## Substitution energy, change in volume per atom and distance to the site's neighbours in indium-doped crystals

Using UPET 0.3.1 and PET-OMAD-S, I worked out the substitution energy, change in volume per atom and distance to the site's neighbours of 7 indium-doped crystals. The results are gathered in the table.

```
crystal   crystal structure                                                                defect  substitution energy (eV)  change in volume (%)  mean distance to neighbours (Å)
Ti2CuS4              spinel                                            In-doped, cell of 28 atoms                     0.771                  3.38                            2.416
LaSi2              I4_1/amd                                            In-doped, cell of 30 atoms                     0.322                  1.77                            2.571
Cu3Ge                 P-6m2                                            In-doped, cell of 36 atoms                     0.515                  1.42                            2.708
Si3Ge                  Pmm2     In-doped, +1% biaxial strain in the (100) plane, cell of 32 atoms                     0.915                  1.00                            2.527
ZrAg                 P4/nmm                                            In-doped, cell of 32 atoms                     0.025                  0.86                            3.127
SrCd2As2              P-3m1                                            In-doped, cell of 30 atoms                     0.301                  0.52                            2.695
GeTe                    R3m  In-doped, −1.5% biaxial strain in the (0001) plane, cell of 32 atoms                    −0.297                  0.30                            3.010
```

- The substitution energies range from −0.297 eV for In-doped GeTe up to 0.915 eV for In-doped Si3Ge.
- As a rule of thumb, the substitution energy and the distance to the site's neighbours pull in opposite directions here: where the substitution energy is higher, the distance to the site's neighbours tends to be smaller.
- The tendency does not hold for In-doped Cu3Ge compared with In-doped LaSi2. Although the substitution energy of In-doped Cu3Ge is higher (0.515 eV against 0.322 eV), its distance to the site's neighbours, 2.708 Å, is larger than the 2.571 Å of In-doped LaSi2.

The defects carry no charge, and their energies refer to atoms exchanged with the pure elements.